Table of formation energy and lattice parameter a for crystals with the Heusler structure that contain nickel

The following table holds the formation energy and lattice parameter a of 15 crystals with the Heusler structure that contain nickel. The values come from calculations in VASP with PBE.

| crystal | formation energy (eV/atom) | a (Å) |
|---|---|---|
| Ni2ReSn | 0.290 | 6.10 |
| In2NiSn | 0.286 | 7.07 |
| VNi2Pb | 0.212 | 6.17 |
| Ni2AgSn | −0.057 | 6.19 |
| MnInNi2 | −0.099 | 6.06 |
| MnNi2Sn | −0.178 | 6.06 |
| AlNi2Mo | −0.200 | 5.91 |
| Al2NiMo | −0.215 | 6.04 |
| TiZn2Ni | −0.216 | 6.01 |
| Ni2PdSn | −0.230 | 6.10 |
| LiNi2Sn | −0.277 | 6.01 |
| FeNi2Si | −0.290 | 5.65 |
| MnGaNi2 | −0.293 | 5.81 |
| LiGa2Ni | −0.384 | 5.93 |
| LiAl2Ni | −0.476 | 5.89 |

As a tendency, the crystals with the higher formation energies also have the larger lattice parameters a. The tendency does not hold for AlNi2Mo compared with Ni2PdSn. Although the formation energy of AlNi2Mo is higher, at −0.200 eV/atom against −0.230 eV/atom, its lattice parameter a of 5.91 Å is smaller than the 6.10 Å of Ni2PdSn.